**Computed density and mean nearest-neighbour distance of crystals that contain tin**

This table collects calculated density and mean nearest-neighbour distance for 11 crystals that contain tin. The method throughout is PBEsol, and the program is Quantum ESPRESSO.

```
crystal,structure,density (g/cm³),mean nearest-neighbour distance (Å)
SnC7,Cm,4.083,1.53
Si3GeSn2N8,Pm,4.825,1.80
CdCo2SnO6,R3,7.065,1.94
Sr2RuSnO6,P4/mcc,6.464,2.11
Sr4ZrHfSn2O12,I4/m,6.477,2.17
Hf5SnN6,C2/m,12.569,2.23
BaNaSnBiO6,F-43m,6.797,2.23
Cu2AgSn,P-6m2,8.497,2.51
NiCuSn2,P3m1,8.569,2.55
Au8Sn,I4/mmm,17.778,2.89
SnPbTe2,Pmma,7.394,3.18
```

Broadly, the density follows the mean nearest-neighbour distance: a larger mean nearest-neighbour distance mostly goes with a higher density. Compare SnPbTe2 with Hf5SnN6: the mean nearest-neighbour distance of SnPbTe2 is larger (3.18 Å against 2.23 Å), while its density is lower (7.394 g/cm³ against 12.569 g/cm³). This runs against the tendency. Among these crystals the density is highest for Au8Sn and lowest for SnC7, with values of 17.778 g/cm³ and 4.083 g/cm³.